Tabulated are calculated effective electron mass and band gap (PBEsol, PySCF) for 6 crystals that contain scandium. The calculations use structures previously relaxed with PBE. Mean atomic masses derive from the chemical formulas, not from the calculations.

<table>
<tr><th>crystal</th><th>structure</th><th>electron mass (mₑ)</th><th>band gap (eV)</th><th>mean atomic mass (u)</th></tr>
<tr><td>YScInN3</td><td>P3m1</td><td>0.46</td><td>1.10</td><td>48.5</td></tr>
<tr><td>ScInN2</td><td>P3m1</td><td>0.19</td><td>1.30</td><td>46.9</td></tr>
<tr><td>Sc2Al3In3N8</td><td>Cmm2</td><td>0.24</td><td>1.50</td><td>39.2</td></tr>
<tr><td>ScTaPb2O6</td><td>Pmm2</td><td>0.33</td><td>2.39</td><td>73.6</td></tr>
<tr><td>Cs2KScH6</td><td>Fm-3m</td><td>0.67</td><td>2.57</td><td>35.6</td></tr>
<tr><td>CsRbKScH6</td><td>F-43m</td><td>0.68</td><td>2.63</td><td>30.8</td></tr>
</table>

- Extremes of effective electron mass: CsRbKScH6 at 0.68 mₑ and ScInN2 at 0.19 mₑ.
- Crystals with a larger effective electron mass mostly have a larger band gap as well.
- An exception is YScInN3: its effective electron mass is larger than that of Sc2Al3In3N8 (0.46 mₑ against 0.24 mₑ), yet its band gap is smaller (1.10 eV against 1.50 eV).
- Crystals that contain indium (3 in total) average 0.30 mₑ in effective electron mass, the others 0.56 mₑ.